I calculated the density and mean nearest-neighbour distance of 6 crystals that contain arsenic with MACE-MPA-0 in MACE, and the results are in the table below. The mean atomic mass column does not come from the calculations but from the chemical formula.

```
crystal,structure,density (g/cm³),mean atomic mass (u),mean nearest-neighbour distance (Å)
Cs4CdAsP,R3m,3.7,107.1,3.1323
Al3Ga2BAs6,P3m1,4.3,56.7,2.3843
AlIn3As3P,Pm,4.8,78.4,2.5366
AlGa2Sb2As,F222,6.0,80.8,2.7436
In3Sb2As,P-3m1,6.8,110.5,2.9523
SrAuAs,P6_3/mmc,7.8,119.8,2.8603
```

Looking down the columns, the crystals with the higher mean atomic mass usually also have the higher density. Cs4CdAsP and AlIn3As3P go against this. The mean atomic mass of Cs4CdAsP is higher (107.1 u against 78.4 u), but its density is lower than that of AlIn3As3P (3.7 g/cm³ against 4.8 g/cm³). The volume per atom explains why Cs4CdAsP comes out less dense than AlIn3As3P despite its heavier atoms. Each atom in Cs4CdAsP has 47.579 Å³, while in AlIn3As3P it has 27.130 Å³. The density ranges from 3.7 g/cm³ for Cs4CdAsP to 7.8 g/cm³ for SrAuAs.